This table collects calculated minimum direct gaps for 6 crystals of space group Pmn2_1. The method throughout is PBE, and the program is PySCF. All structures were first relaxed with PBEsol. Only then were the listed properties calculated, with a different method. The mean atomic mass needs no calculation of this kind, since it is fixed by the formula of each crystal.

```
crystal    mean atomic mass (u)  minimum direct gap (eV)
AlCd2AgS4                  61.0                    1.497
In2SeS                     85.2                    1.334
Al2SbAs                    62.7                    0.976
Pb2SeS                    131.4                    0.267
Al2SeS                     41.2                    1.903
InAlN2                     42.5                    1.107
```

The largest minimum direct gap in the table belongs to Al2SeS (1.903 eV). The smallest minimum direct gap belongs to Pb2SeS (0.267 eV). Broadly, the mean atomic mass moves against the minimum direct gap: a larger minimum direct gap mostly goes with a lower mean atomic mass. Compare AlCd2AgS4 with InAlN2: the minimum direct gap of AlCd2AgS4 is larger (1.497 eV against 1.107 eV), while its mean atomic mass is higher (61.0 u against 42.5 u). This runs against the tendency.